The table below lists the mean nearest-neighbour distance and Young's modulus of 8 crystals with the cubic Laves structure that contain cobalt, as calculated with PET-OMat-S in UPET.

| crystal | mean nearest-neighbour distance (Å) | Young's modulus (GPa) |
|---|---|---|
| TaCo2 | 2.512 | 292.56 |
| HfCo2 | 2.565 | 189.32 |
| NbCo2 | 2.513 | 282.22 |
| Co2W | 2.469 | 306.47 |
| SrCo2 | 2.790 | 45.29 |
| ScCo2 | 2.575 | 128.80 |
| Co2Mo | 2.467 | 310.22 |
| MnCo2 | 2.489 | 138.97 |

The mean nearest-neighbour distance ranges from 2.467 Å for Co2Mo to 2.790 Å for SrCo2. Crystals with a higher Young's modulus are generally found to have a smaller mean nearest-neighbour distance, although the trend is not followed in every case. Exceptions do occur. For NbCo2, a Young's modulus of 282.22 GPa is found together with a mean nearest-neighbour distance of 2.513 Å, and for MnCo2, a Young's modulus of 138.97 GPa together with a mean nearest-neighbour distance of 2.489 Å. Thus NbCo2 has the higher Young's modulus, but its mean nearest-neighbour distance is larger.